The following table gives calculated outward shift of the neighbours and maximum shift of a host atom for 8 point defects in crystals that contain indium. The calculations used PBEsol and were carried out in GPAW.

```
crystal     crystal structure                                             defect  mean outward shift of neighbours (Å)  max. shift of a host atom (Å)
AlGaIn2As4                R3m  As-on-In antisite (site 1 of 2), cell of 32 atoms                                -0.014                            0.0
Al3InN4                 P-43m                        N vacancy, cell of 31 atoms                                 0.001                            0.4
InCuSn2P4                 I-4                Sn-on-Cu antisite, cell of 32 atoms                                 0.296                            0.3
GaInS2                 Pmn2_1                       In vacancy, cell of 31 atoms                                 0.225                            0.6
Sc2AlInO6                  R3          O vacancy (site 2 of 2), cell of 39 atoms                                 0.001                            0.3
AlIn5As5P                  Cm   P-on-In antisite (site 3 of 5), cell of 24 atoms                                -0.166                            0.2
MgIn2                  I4/mmm                       Mg vacancy, cell of 26 atoms                                -0.049                            0.1
Al3InP4                 P-43m                       In vacancy, cell of 31 atoms                                -0.184                            0.2
```

The table shows a positive tendency between outward shift of the neighbours and maximum shift of a host atom. A larger outward shift of the neighbours mostly comes with a larger maximum shift of a host atom. The As-on-In antisite in AlGaIn2As4 and the In vacancy in Al3InP4 go against this tendency. The outward shift of the neighbours of the As-on-In antisite in AlGaIn2As4 (-0.014 Å) is larger than that of the In vacancy in Al3InP4 (-0.184 Å), yet its maximum shift of a host atom (0.0 Å) is smaller than the maximum shift of a host atom of the In vacancy in Al3InP4 (0.2 Å). The 5 crystals that contain aluminium have a mean outward shift of the neighbours of -0.072 Å. The others average 0.157 Å. The largest outward shift of the neighbours in the table belongs to the Sn-on-Cu antisite in InCuSn2P4, and the smallest outward shift of the neighbours belongs to the In vacancy in Al3InP4.